Films with (11-20) faces with their computed electron affinity and band gap

We calculated the electron affinity and band gap for 12 films with (11-20) faces using PBEsol in the unnamed code, and the results are gathered in the table.

\begin{tabular}{lrrrr}
\hline
crystal & crystal structure & film & electron affinity (eV) & band gap (eV) \\
\hline
ZnCdO2(11-20) & P3m1 & 16.8 Å & 5.24 & 0.415 \\
AlInP2(11-20) & P3m1 & 6.0 Å & 4.51 & 1.101 \\
SiGe2Pb(11-20) & P3m1 & 10.4 Å & 4.41 & 0.233 \\
MgTe(11-20) & NiAs type & 8.4 Å & 4.22 & 1.559 \\
Ga5AsP4(11-20) & R3m & 7.8 Å & 4.21 & 1.065 \\
HfCdO3(11-20) & R3c & 5.5 Å & 3.93 & 2.078 \\
GaInAs2(11-20) & P3m1 & 8.3 Å & 3.92 & 1.243 \\
Al2O3(11-20) & R-3 & 7.2 Å & 3.69 & 3.595 \\
CuAgI2(11-20) & P3m1 & 6.5 Å & 3.43 & 1.925 \\
ScTlS2(11-20) & P6\_3/mmc & 7.5 Å & 3.11 & 1.659 \\
ZrZnN2(11-20) & P3m1 & 9.8 Å & 2.27 & 2.165 \\
Li5NCl2(11-20) & R-3m & 9.0 Å & 1.89 & 1.666 \\
\hline
\end{tabular}

At 5.24 eV, ZnCdO2(11-20) tops the table in electron affinity, while Li5NCl2(11-20) sits at the bottom with 1.89 eV. Crystals with a larger electron affinity tend to have a smaller band gap, though the trend has exceptions.

The trend does not hold for Al2O3(11-20) compared with Li5NCl2(11-20). Although Al2O3(11-20) has the larger electron affinity, 3.69 eV against 1.89 eV, its band gap of 3.595 eV is larger than the 1.666 eV of Li5NCl2(11-20). A further case is HfCdO3(11-20) compared with ScTlS2(11-20): HfCdO3(11-20) has a larger electron affinity, 3.93 eV against 3.11 eV, but a band gap that is larger, 2.078 eV against 1.659 eV.